Calculated volume per atom and density for crystals that contain germanium

This brief covers 16 crystals that contain germanium. For each, it gives volume per atom and density. The values come from PBEsol calculations run in GPAW.

| crystal | volume per atom (Å³) | density (g/cm³) |
|---|---|---|
| Si13Ge (Cm) | 20.31 | 2.557 |
| MgSi2GeP4 (I-4) | 20.08 | 2.863 |
| Si3Ge (P-4m2) | 20.76 | 3.137 |
| CsKGe2Cl6 (P4/mmm) | 27.63 | 3.185 |
| Si4GeC5 (I-4) | 10.69 | 3.805 |
| GeSiO3 (cubic perovskite) | 9.20 | 5.368 |
| Sc2GeTe2Se2 (Imm2) | 25.33 | 5.392 |
| Ge3Sn (R3m) | 25.77 | 5.423 |
| ZrSiGe2O8 (P2/m) | 9.86 | 5.509 |
| CdGeAs4P2 (P-6m2) | 18.66 | 6.081 |
| HfGeSn2O8 (Immm) | 11.61 | 7.350 |
| ZrHfV2Si2Ge2 (Pmm2) | 15.92 | 7.471 |
| Tl2CdGeTe4 (I-42m) | 30.16 | 7.598 |
| V12CdHgGe2 (Fm-3) | 13.86 | 8.008 |
| GePb2O6 (C2) | 13.13 | 8.194 |
| LaRu3Ge2 (P6/mmm) | 17.16 | 9.475 |

In this set, the volume per atom does not follow the density in any clear way. Mean atomic mass divided by volume per atom gives the density. The mass is in u and the volume in Å³. A factor of 1.6605 converts to g/cm³. Compare GeSiO3 and Ge3Sn. Their densities are 5.368 g/cm³ and 5.423 g/cm³, nearly equal. Their volumes per atom are 9.20 Å³ and 25.77 Å³, clearly apart. A mean volume per atom of 10.95 Å³ holds for the 4 crystals that contain oxygen. The remaining ones average 20.53 Å³. No crystal here exceeds Tl2CdGeTe4 in volume per atom, at 30.16 Å³. None falls below GeSiO3, at 9.20 Å³.